Crystals of space group P-6m2: densities of states near the Fermi level

For this table I ran SIESTA 5.4.2 with PBEsol on 13 crystals of space group P-6m2 and took their densities of states near the Fermi level from the output. Before these calculations I had relaxed the crystal structures with r2SCAN. Keep in mind that the mean atomic mass is not a computed result. It is fixed by the composition.

| crystal | DOS within 0.2 eV of the Fermi level (states/eV per atom) | mean atomic mass (u) |
|---|---|---|
| Pd4PtGe | 0.824 | 115.56 |
| Ba2Cu2AsP | 0.136 | 84.61 |
| Zn3TlAs2P | 0.468 | 83.05 |
| TaMoN2 | 0.375 | 76.23 |
| Zn3InAs2P | 0.449 | 70.25 |
| Cu7Ag | 0.307 | 69.09 |
| Cu7Rh | 0.396 | 68.47 |
| TaNb2N3 | 0.102 | 68.13 |
| Zn3GaAs2P | 0.519 | 63.81 |
| Zn3AlAs2P | 0.302 | 57.71 |
| In2CdSnO6 | 0.090 | 55.68 |
| Al6CoPt | 0.356 | 51.99 |
| Co4AsC2Cl | 0.474 | 46.27 |

The density of states near the Fermi level ranges from 0.090 states/eV per atom for In2CdSnO6 up to 0.824 states/eV per atom for Pd4PtGe. Mean atomic mass and density of states near the Fermi level don't seem to be connected here in any obvious way. When only one element is replaced by the next one down its group, the density of states near the Fermi level goes up and down: Zn3AlAs2P 0.302 states/eV per atom, Zn3GaAs2P 0.519 states/eV per atom, Zn3InAs2P 0.449 states/eV per atom, Zn3TlAs2P 0.468 states/eV per atom.